Calculated density of states near the Fermi level and volume per atom for crystals of space group Cmcm

For 16 crystals of space group Cmcm, density of states near the Fermi level and volume per atom were computed using PBEsol in Quantum ESPRESSO 7.5, and the results are collected below.

```
crystal  DOS within 0.2 eV of the Fermi level (states/eV per atom)  volume per atom (Å³)
LaAl                                                           1.1                  28.2
LaPt                                                           0.7                  24.3
CaSn                                                           0.5                  29.4
AuBr                                                           0.2                  21.9
CaCuO2                                                         0.2                  12.3
Cu2AuSn                                                        0.3                  15.4
BaCuO2                                                         0.2                  16.2
Al2Ni                                                          0.4                  13.1
SrPb                                                           0.4                  35.3
W3Mo                                                           0.5                  15.6
Pd                                                             1.6                  15.3
ZrPt                                                           0.4                  18.6
ZrGe2                                                          0.2                  17.7
SrCuO2                                                         0.2                  14.0
CrB                                                            0.7                   8.1
Pt                                                             1.8                  15.1
```

Plotted against each other, density of states near the Fermi level and volume per atom show no clear pattern for these crystals.